# Computed surface energy and density of states near the Fermi level of films with (010) faces

The table lists the surface energy and density of states near the Fermi level of 8 films with (010) faces, all calculated with LDA in GPAW.

```
crystal	crystal structure	film	surface energy (J/m²)	DOS within 0.2 eV of the Fermi level (states/eV per atom)
Si4Ge3C(010)	Cm	5.5 Å	1.119	0.3
Al5Cu2(010)	P-1	17.0 Å	1.226	0.4
RbKRe4As4(010)	C2/m	4.0 Å	1.376	1.0
NiPtGe2(010)	Pmc2_1	5.9 Å	2.034	0.6
ZrTiSi2(010)	P2_1/m	7.3 Å	2.185	0.6
Al2CoCu(010)	Cmmm	9.8 Å	2.241	0.8
TiVSi4(010)	Amm2	5.1 Å	2.241	0.8
Hf2Ti7(010)	Amm2	6.8 Å	2.410	2.0
```

The highest surface energy belongs to Hf2Ti7(010) (2.410 J/m²) and the lowest to Si4Ge3C(010) (1.119 J/m²). Sorting the table by surface energy shows the density of states near the Fermi level increasing for the most part. The tendency fails for ZrTiSi2(010) relative to RbKRe4As4(010): the surface energy is higher for ZrTiSi2(010) (2.185 J/m², as against 1.376 J/m²), whereas the density of states near the Fermi level is lower (0.6 states/eV per atom, as against 1.0 states/eV per atom). The 3 crystals that contain titanium have a mean surface energy of 2.279 J/m², the remainder one of 1.599 J/m².